# Minimum optical phonon frequency, shear modulus and elastic constant C33 in a set of crystals that contain cobalt

This table covers minimum optical phonon frequency, shear modulus and elastic constant C33 for 15 crystals that contain cobalt. The numbers come from calculations. They were run in UPET with PET-OMat-S.

| crystal | min. optical phonon at Γ (cm⁻¹) | shear modulus (GPa) | C33 (GPa) |
|---|---|---|---|
| CaFeCoP2 (I-4m2) | 193.23 | 58.9 | 42 |
| La2CoCuSb4 (P-4m2) | 33.16 | 26.2 | 78 |
| LaCoAuGe2 (I-4m2) | 65.26 | 48.9 | 159 |
| CoNiC2O6 (R-3) | 196.99 | 67.3 | 160 |
| Mn3Co3Pt2 (P-4m2) | 88.79 | 81.9 | 210 |
| Al2CoPt (P4/mmm) | 120.76 | 44.9 | 212 |
| Fe2Co2Ni3 (I4mm) | 91.12 | 76.6 | 230 |
| Al2CoCu2 (R3m) | 83.61 | 48.7 | 235 |
| CoNiPt (I4mm) | 130.63 | 97.1 | 250 |
| CoNi2Pt3 (P4/mmm) | 64.77 | 88.7 | 253 |
| Mg4CdCoO6 (P-3m1) | 75.71 | 81.3 | 290 |
| Co6Pd (P-3m1) | 31.88 | 86.1 | 319 |
| Ta3NbCo8 (P3m1) | 43.92 | 98.5 | 353 |
| MgCo6Si3Ge3 (P-6m2) | -103.90 | 89.1 | 415 |
| ZrCo6SiGe5 (P-6m2) | -83.46 | 93.8 | 427 |

A higher shear modulus mostly goes with a higher elastic constant C33. The link is not strict. CaFeCoP2 and Al2CoPt break this trend. CaFeCoP2 has the higher shear modulus of the two, 58.9 GPa against 44.9 GPa. Yet its elastic constant C33 is lower: 42 GPa against 212 GPa. A similar shear modulus does not mean a similar elastic constant C33. CoNi2Pt3 has 88.7 GPa and MgCo6Si3Ge3 has 89.1 GPa. Yet their elastic constant C33 values are 253 GPa and 415 GPa. This table has a convention worth knowing. Imaginary frequencies appear as negative values. When one shows up, the structure is not stable in this form.